Crystals of space group Cm that contain nitrogen: density and transverse speed of sound

Listed below are 13 crystals of space group Cm that contain nitrogen together with their density and transverse speed of sound, as calculated in UPET 0.3.1 at the PET-MAD-S 1.6 level. The column of mean atomic masses needs no calculation, since it comes straight from the formula.

| crystal | density (g/cm³) | mean atomic mass (u) | transverse speed of sound (km/s) |
|---|---|---|---|
| Al2GaPN2 | 3.785 | 30.4 | 4.80 |
| InB5N6 | 4.454 | 21.1 | 6.17 |
| Al2GaAsN2 | 4.535 | 37.8 | 4.18 |
| Al2GaSbN2 | 5.159 | 45.6 | 3.65 |
| ScAlIn2N4 | 5.342 | 44.7 | 3.44 |
| Al2In4As3N3 | 5.595 | 65.0 | 2.59 |
| AlInSbN | 5.733 | 69.4 | 2.08 |
| NbV3N5 | 5.891 | 35.1 | 4.43 |
| In3SbAsN | 6.099 | 92.5 | 2.06 |
| Ga2InAsN2 | 6.205 | 59.5 | 3.03 |
| Ta3NbN5 | 11.586 | 78.4 | 3.32 |
| ZrHf5CN5 | 12.417 | 88.8 | 3.39 |
| HfTaW2N4 | 15.274 | 97.9 | 3.52 |

There is a tendency, rather than a strict rule, for a higher transverse speed of sound to accompany a lower mean atomic mass. One case running against this is HfTaW2N4, whose transverse speed of sound (3.52 km/s) exceeds that of Al2In4As3N3 (2.59 km/s) while its mean atomic mass (97.9 u) is higher than that of Al2In4As3N3 (65.0 u).